Crystals that contain lead: minimum direct gap and minimum optical phonon frequency

Listed below are the minimum direct gap and minimum optical phonon frequency of 8 crystals that contain lead. All values were calculated with PBE+U using the unnamed plane-wave code.

| crystal | minimum direct gap (eV) | min. optical phonon at Γ (cm⁻¹) |
|---|---|---|
| La2TiPbO6 (R-3) | 2.4 | 74 |
| La2SnPbO6 (R-3) | 3.0 | 74 |
| La2HfPbO6 (R-3) | 2.8 | 72 |
| La2ZrPbO6 (R-3) | 2.8 | 72 |
| Ti2SnPb3O9 (P4/mmm) | 2.3 | -144 |
| HfTi2Pb3O9 (P4/mmm) | 2.2 | -161 |
| ZrTi2Pb3O9 (P4/mmm) | 2.2 | -166 |
| Ba2TiPbO6 (P4/mmm) | 1.1 | -317 |

La2SnPbO6 has the largest minimum direct gap of the table, 3.0 eV, and Ba2TiPbO6 the smallest, 1.1 eV. The minimum direct gap mostly increases along with the minimum optical phonon frequency. This does not hold for La2TiPbO6 and La2HfPbO6. The minimum optical phonon frequency of La2TiPbO6 is higher, 74 cm⁻¹ against 72 cm⁻¹, while its minimum direct gap is smaller, 2.4 eV against 2.8 eV. A mean minimum direct gap of 2.0 eV is found for the 5 crystals that contain titanium, compared with 2.9 eV for the rest. Negative entries among the phonon frequencies stand for imaginary modes, which show that the structure is unstable in this form. No statement on whether these crystals can be made is implied by the calculations. Some of them have not been made and exist only on paper.